# Effective electron mass and band gap in crystals of space group P-6m2 from calculations

For 12 crystals of space group P-6m2, the effective electron mass and band gap were calculated with PBEsol. The calculations were done in FLEUR. The table shows the results. The structures used here come from an earlier relaxation with PBE. The mean atomic mass column was not calculated. It comes from the formula of each crystal.

```
crystal     electron mass (mₑ)  mean atomic mass (u)  band gap (eV)
Tl3I2Br                   0.26                 157.8           1.90
LuGaIn2O6                 0.20                  57.0           1.27
Be2GaN2Cl                 0.66                  25.2           0.73
La2Se2S                   0.91                  93.6           1.22
LaBe2N2Cl                 0.69                  36.7           1.36
ScGaIn2O6                 0.23                  44.0           1.62
Be2InN2Cl                 0.25                  32.7           0.77
YBe2N2Cl                  1.04                  28.4           1.00
CsRbMg2Cl6                0.38                  48.0           4.82
Tl3BrCl2                  0.29                 127.3           2.08
LuBe2N2Cl                 0.89                  42.7           0.86
Li6AsP                    0.29                  18.4           0.59
```

There is no obvious pattern linking the mean atomic mass to the effective electron mass in these data. The effective electron mass ranges from 0.20 mₑ for LuGaIn2O6 to 1.04 mₑ for YBe2N2Cl.